# Density, mean nearest-neighbour distance and density of states near the Fermi level in crystals that contain tantalum

Using Quantum ESPRESSO and the vdW-DF3-opt2 method, we computed the density, mean nearest-neighbour distance and density of states near the Fermi level for 9 crystals that contain tantalum, and the table gathers them in one place. One column is different in kind: the mean atomic mass is simply worked out from the formula of each crystal.

\begin{tabular}{lrrrrr}
\hline
crystal & structure & density (g/cm³) & mean nearest-neighbour distance (Å) & DOS within 0.2 eV of the Fermi level (states/eV per atom) & mean atomic mass (u) \\
\hline
Ta3Mo2 & R-3m & 14.56 & 2.75 & 0.7 & 146.95 \\
TaAl3 & I4/mmm & 6.84 & 2.73 & 0.2 & 65.47 \\
ZrHfTa2Si2 & Fmm2 & 11.10 & 2.66 & 0.5 & 114.63 \\
Ti3TaGe2 & I4mm & 8.14 & 2.62 & 0.7 & 78.30 \\
ZrTa2MoSi2 & Fmm2 & 10.28 & 2.61 & 0.6 & 100.87 \\
Ta3MoSi2 & Fmm2 & 12.31 & 2.58 & 0.8 & 115.83 \\
TiTaMoC3 & P3m1 & 9.54 & 2.18 & 0.4 & 60.13 \\
Ta3C2 & P-3m1 & 14.76 & 2.18 & 0.6 & 113.37 \\
TaB2 & I4\_1/amd & 12.26 & 1.99 & 0.3 & 67.52 \\
\hline
\end{tabular}

No crystal here exceeds Ta3MoSi2 in density of states near the Fermi level, which reaches 0.8 states/eV per atom, and none falls below TaAl3, at 0.2 states/eV per atom. As a rule of thumb, the mean atomic mass follows the density of states near the Fermi level here. A crystal whose density of states near the Fermi level is higher mostly has a mean atomic mass that is higher. Compare Ti3TaGe2 and ZrHfTa2Si2: the density of states near the Fermi level is higher for Ti3TaGe2 (0.7 states/eV per atom, against 0.5 states/eV per atom), while the mean atomic mass is lower (78.30 u, against 114.63 u).